I calculated the formation energy and density of 8 crystals of space group I4/mcm with MACE-MPA-0, running MACE, and set out the values in the table below.

| crystal | formation energy (eV/atom) | density (g/cm³) |
|---|---|---|
| ZnIn2 | 0.026 | 7.10 |
| CdPbTe2 | −0.302 | 7.66 |
| PbSe2 | −0.338 | 7.36 |
| CdPbS2 | −0.428 | 6.88 |
| CdPbSe2 | −0.440 | 7.56 |
| Zr2Si | −0.783 | 6.02 |
| MgGeO3 | −2.009 | 4.89 |
| Ba3SiO5 | −3.003 | 5.49 |

There is a tendency, though not a strict one, for the formation energy to increase with the density. A counterexample: CdPbSe2 (density 7.56 g/cm³, formation energy −0.440 eV/atom) and ZnIn2 (density 7.10 g/cm³, formation energy 0.026 eV/atom). The density of CdPbSe2 is higher, yet its formation energy is lower. If I take only the 4 crystals that contain lead, the mean density comes to 7.37 g/cm³. The remaining crystals give a mean of 5.88 g/cm³. A steady rise of the density appears in the series CdPbS2 6.88 g/cm³, CdPbSe2 7.56 g/cm³, CdPbTe2 7.66 g/cm³, in which only one element changes, moving down a group. The highest density in the table belongs to CdPbTe2 and the lowest to MgGeO3.